For 13 crystals of two elements, the table gives the density, Fermi velocity and mean nearest-neighbour distance as calculated with PBE+D3(BJ). The calculations were run in CP2K.

| crystal | structure | density (g/cm³) | mean Fermi velocity (×10⁵ m/s) | mean nearest-neighbour distance (Å) |
|---|---|---|---|---|
| CaSi | NiAs type | 2.4 | 9.72 | 3.024 |
| CaSi | Cmcm | 2.5 | 3.77 | 2.735 |
| CaS3 | Pmm2 | 2.7 | 13.37 | 2.472 |
| GaS | zinc blende | 3.4 | 3.86 | 2.527 |
| BaSi2 | P6/mmm | 4.4 | 5.64 | 2.722 |
| LaMg | CsCl type | 4.4 | 3.67 | 3.413 |
| LiZn | Fd-3m | 4.4 | 10.36 | 2.601 |
| NaIn | Fd-3m | 4.7 | 7.41 | 3.158 |
| BiS3 | R3m | 5.2 | 3.96 | 2.581 |
| CuSe | P4/nmm | 6.4 | 4.62 | 2.436 |
| CuSn2 | I4/mmm | 7.7 | 10.08 | 2.879 |
| Cu3Bi | Fm-3m | 10.5 | 7.96 | 2.741 |
| LiAu2 | P6/mmm | 13.0 | 11.92 | 2.701 |

Of the crystals in the table, CaS3 has the highest Fermi velocity, at 13.37 ×10⁵ m/s, and LaMg has the lowest, at 3.67 ×10⁵ m/s. Knowing the density of a crystal in this set says little about its Fermi velocity.